Below are change in volume per atom and maximum atomic spin moment of 18 point defects in crystals that contain iron. None of the values is measured. They were computed in VASP with PBEsol.

| crystal | crystal structure | defect | change in volume (%) | max. spin moment of an atom (μB) |
|---|---|---|---|---|
| VFeN2 | P-4m2 | W-doped, cell of 32 atoms | 1.1 | 0.2 |
| LaFe4Sb12 | Im-3 | 12.5% Ru | 1.0 | 0.3 |
| FeHSe2 | Pnnm | 25% Mg, +0.8% biaxial strain in the (001) plane | 4.6 | 1.2 |
| TaFe2 | P6_3/mmc | 12.5% Zn | 3.4 | 1.4 |
| Fe4CoNi3 | Cmmm | 16.7% Pt | 3.4 | 2.6 |
| Fe2Co3Cu3 | P-4m2 | 8.33% Ni | 0.0 | 2.6 |
| MnFeCo3Ni3 | P4mm | 16.7% Ir | 2.7 | 2.7 |
| AlFeCo2 | Heusler | Ga-doped, cell of 32 atoms | 0.2 | 2.7 |
| Fe6PdPt | P4/mmm | 4.17% Ru | 0.2 | 2.7 |
| Fe3Co2Ni | P4/mmm | 8.33% Pt | 1.6 | 2.8 |
| Fe2Ni9Pt | P4/mmm | 11.1% Cu | 0.8 | 2.8 |
| FeNi3 | Cu3Au type | 12.5% Zn | 0.2 | 2.8 |
| Fe2Co2Ni7Pt | Pmm2 | 14.3% Cu | 0.8 | 2.8 |
| Fe3Co4Ni5 | Pmm2 | 25% Au | 5.5 | 2.9 |
| Fe5Co4Ni | Cmmm | 10% Mn | 0.5 | 3.1 |
| Ba2NbFeO6 | P4/mmm | 4.17% Cl | 4.4 | 3.4 |
| Fe3O4 | Fd-3m | Zn-doped, cell of 28 atoms | 1.4 | 3.6 |
| AlFe2O4 | spinel | Sn-doped, cell of 28 atoms | 3.3 | 3.8 |

The maximum atomic spin moment spans from 0.2 μB for W-doped VFeN2 to 3.8 μB for Sn-doped AlFe2O4. There is no clear pattern between the change in volume per atom and the maximum atomic spin moment in this data. Mean maximum atomic spin moment: 3.6 μB for the 3 crystals that contain oxygen, 2.2 μB for all others.